Table of minimum direct gap and mean nearest-neighbour distance for crystals of space group Cmcm

The workflow computed minimum direct gap and mean nearest-neighbour distance for 11 crystals of space group Cmcm. It used r2SCAN as the method and VASP as the program. The results are collected in the following table.

| crystal | minimum direct gap (eV) | mean nearest-neighbour distance (Å) |
|---|---|---|
| K2WOF4 | 1.2 | 2.1554 |
| MgZr2O5 | 5.0 | 2.0278 |
| CsLuCdSe3 | 2.7 | 2.8286 |
| InCl | 1.5 | 2.8193 |
| Y2HfO5 | 4.9 | 2.1066 |
| MgTi2O5 | 3.3 | 1.8911 |
| NaBBr4 | 4.9 | 2.1868 |
| Ag2S | 1.6 | 2.4430 |
| MgHf2O5 | 5.5 | 2.0083 |
| CsYHgSe3 | 1.8 | 2.8554 |
| Al2O3 | 5.6 | 1.8612 |

The minimum direct gap and the mean nearest-neighbour distance mostly move in opposite directions. Where the minimum direct gap is larger, the mean nearest-neighbour distance is usually smaller. Compare CsLuCdSe3 with K2WOF4. The minimum direct gap is 2.7 eV for CsLuCdSe3 and 1.2 eV for K2WOF4, so it is larger for CsLuCdSe3. The mean nearest-neighbour distance is 2.8286 Å for CsLuCdSe3 and 2.1554 Å for K2WOF4, which is larger for CsLuCdSe3.

Going down the group in the series MgTi2O5 3.3 eV, MgZr2O5 5.0 eV, MgHf2O5 5.5 eV, the minimum direct gap increases at every step. The 6 crystals that contain oxygen have a mean minimum direct gap of 4.2 eV. The other crystals have a mean minimum direct gap of 2.5 eV. Of all crystals in the table, Al2O3 has the largest minimum direct gap, with 5.6 eV. K2WOF4 has the smallest, with 1.2 eV.